### Point defects in crystals that contain oxygen: maximum atomic spin moment and maximum gap near the Fermi level

Set: 17 point defects in crystals that contain oxygen. Quantities: maximum atomic spin moment and maximum gap near the Fermi level. Source: PBEsol calculations in Quantum ESPRESSO.

```
crystal	crystal structure	defect	max. spin moment of an atom (μB)	max. gap near the Fermi level (eV)
K3NbO8	I-42m	K vacancy (12-fold site), cell of 23 atoms	0.08	2.7
KH2Br3O	Pc	K vacancy, cell of 27 atoms	0.10	2.2
GeC3O8	C2	Ga-doped, cell of 24 atoms	0.11	4.2
LiTaO3	Cmcm	F-doped, cell of 30 atoms	0.13	3.2
SiO2	P3_221	16.7% Ga	0.16	5.0
Si2SnO6	C2	Sb-doped, cell of 36 atoms	0.18	1.7
AlGaO3	R32	12.5% Ge	0.19	3.1
Mg7ZnO8	P2/m	14.3% Li	0.19	4.0
ZrHf3O8	Amm2	La-doped, cell of 24 atoms	0.37	4.0
Hf3N2O3	Cmcm	Nb-doped, cell of 32 atoms	0.39	2.6
GaInO3	P6_3/mmc	Ga vacancy, cell of 29 atoms	0.44	1.4
MgZnSn2O6	R3	Sn vacancy (site 1 of 2), cell of 39 atoms	0.47	1.7
BaSrTi2O6	Amm2	N-doped, cell of 30 atoms	0.52	1.0
Al2GaInO6	R3	8.33% N	0.53	2.0
BaTiO3	R3m	8.33% N	0.53	1.3
MoO3	–	25% Ta, sheet	0.54	1.3
TiMnO3	R3c	Mg-doped, cell of 40 atoms	3.79	0.8
```

In most cases, where the maximum gap near the Fermi level is larger, the maximum atomic spin moment is smaller. The trend fails for Mg7ZnO8 with 14.3% Li against the K vacancy in KH2Br3O. Maximum gap near the Fermi level: 4.0 eV and 2.2 eV. Maximum atomic spin moment: 0.19 μB and 0.10 μB. The maximum atomic spin moment of Mg7ZnO8 with 14.3% Li is larger despite the larger maximum gap near the Fermi level. Among the 3 crystals that contain titanium, the mean maximum gap near the Fermi level is 1.0 eV. Among the others it is 2.8 eV.